This table collects the calculated ionisation energy, surface energy and band gap of 10 films with (11-20) faces. All values come from PBEsol calculations carried out in Quantum ESPRESSO.

```
crystal           crystal structure   film  ionisation energy (eV)  surface energy (J/m²)  band gap (eV)
In5Sb3AsP(11-20)                R3m  8.9 Å                   4.752                  0.426            0.8
In2TeC(11-20)                   R3m  3.9 Å                   5.038                  0.481            1.1
SrCaF4(11-20)                  R-3m  4.0 Å                   7.159                  0.496            6.0
ZnCdNF(11-20)                  P3m1  6.8 Å                   4.953                  0.649            0.2
CaLiAlF6(11-20)                P312  5.0 Å                   8.370                  0.710            6.3
AlBBiAs(11-20)                  R3m  7.9 Å                   4.683                  0.749            0.4
Al3GaInP5(11-20)                R3m  5.9 Å                   5.564                  0.927            0.5
La3YO6(11-20)                  P3m1  3.8 Å                   4.223                  0.961            2.8
YAlN2(11-20)                   P3m1  6.9 Å                   3.964                  0.985            1.9
Mg3ZnO4(11-20)                 R-3m  7.5 Å                   4.672                  2.123            1.4
```

Of the crystals listed, CaLiAlF6(11-20) has the largest band gap (6.3 eV) and ZnCdNF(11-20) the smallest band gap (0.2 eV). In this table the band gap and the surface energy show no clear relation.